For 7 crystals of three elements, the table gives the band gaps calculated with r2SCAN+SOC in the unnamed plane-wave code. The column for mean atomic mass is derived from the formula alone.

| crystal | structure | mean atomic mass (u) | band gap (eV) |
|---|---|---|---|
| Tl4HgI6 | P4/mnc | 161.77 | 1.49 |
| GdRh2Si2 | I4/mmm | 83.85 | 0.00 |
| CaPd2Ge2 | I4/mmm | 79.64 | 0.00 |
| SnClF | Pnma | 57.72 | 3.65 |
| Sr2CuO3 | Immm | 47.80 | 0.00 |
| Ca3SnH2 | Cmcm | 40.16 | 0.40 |
| TlAsS2 | P2_1/c | 85.86 | 1.70 |

No clear relation between mean atomic mass and band gap can be seen in this table.